**Density, volume per atom and band gap calculated for crystals that contain rubidium**

Calculations with PBE in VASP 6.6.1 give the density, volume per atom and band gap of the 12 crystals that contain rubidium listed in the table below. One column stands apart: the mean atomic mass is fixed by the formula and is not a result of the calculations.

| crystal | structure | density (g/cm³) | volume per atom (Å³) | band gap (eV) | mean atomic mass (u) |
|---|---|---|---|---|---|
| RbC8 | Fddd | 2.449 | 13.677 | 0.0 | 20 |
| RbAlSiO4 | P6_3 | 3.094 | 15.680 | 4.5 | 29 |
| RbScSiO4 | P6_3 | 2.909 | 18.146 | 4.3 | 32 |
| RbK2Mn2F7 | I4/mmm | 3.369 | 16.700 | 1.6 | 34 |
| RbTeSeO6 | Imma | 4.882 | 14.664 | 0.0 | 43 |
| RbKSr2Cl6 | Cmmm | 2.461 | 34.587 | 4.8 | 51 |
| RbCuSe | half-Heusler | 4.196 | 30.072 | 0.0 | 76 |
| Rb3KHg2O4 | Amm2 | 5.020 | 25.161 | 2.0 | 76 |
| Rb6Br4O | R-3c | 3.261 | 39.272 | 1.5 | 77 |
| Cs7RbPb2Cl12 | R32 | 3.534 | 39.632 | 4.3 | 84 |
| RbNiI3 | P6_3/mmc | 4.560 | 38.228 | 0.4 | 105 |
| RbW3 | Fm-3m | 14.334 | 18.449 | 0.0 | 159 |

Of all the crystals in the table, Cs7RbPb2Cl12 has the largest volume per atom, 39.632 Å³, and RbC8 the smallest, 13.677 Å³. A larger volume per atom mostly goes together with a higher mean atomic mass in this table, although some crystals depart from this.

The tendency does not hold for RbKSr2Cl6 and RbW3. Here the crystal with the larger volume per atom, RbKSr2Cl6 (34.587 Å³ against 18.449 Å³), has the lower mean atomic mass: 51 u against 159 u. The comparison of RbScSiO4 with RbTeSeO6 likewise runs against the trend. The volume per atom of RbScSiO4 is larger (18.146 Å³ versus 14.664 Å³), but its mean atomic mass of 32 u is lower than the 43 u of RbTeSeO6. Compare RbScSiO4 and RbW3, whose volume per atom values, 18.146 Å³ and 18.449 Å³, nearly coincide. The mean atomic mass is 32 u for RbScSiO4 and 159 u for RbW3, a clear difference.

With PBE, calculated band gaps tend to come out smaller than the measured values. These calculations do not tell us whether every crystal listed can be made. Some of them have so far existed only on paper.